Below are 10 crystals with the cubic Laves structure. Their densities were calculated with PBE. The program was the unnamed code. The mean atomic mass was not calculated. It is taken from the formula.

```
crystal  mean atomic mass (u)  density (g/cm³)
Au2Pd                     167            14.95
Co2Re                     101            14.44
AuRh2                     134            13.89
TiTa2                     137            11.89
Ta2Br                     147            11.40
Zr2Mo                      93             7.51
ZnGe2                      70             5.84
CsSe2                      97             5.50
Si2Sn                      58             5.10
BeAs2                      53             4.66
```

Au2Pd has the highest density, with 14.95 g/cm³. BeAs2 has the lowest, with 4.66 g/cm³. Crystals with a higher mean atomic mass mostly have a higher density as well. Compare Ta2Br with Co2Re. Ta2Br has a mean atomic mass of 147 u, Co2Re one of 101 u. Still, Ta2Br has a lower density, with 11.40 g/cm³ against 14.44 g/cm³. Ta2Br is less dense than Co2Re even with heavier atoms. Density is the mean atomic mass divided by the volume per atom. The volume per atom is 21.45 Å³ for Ta2Br and 11.65 Å³ for Co2Re. The volume difference is what makes Ta2Br less dense.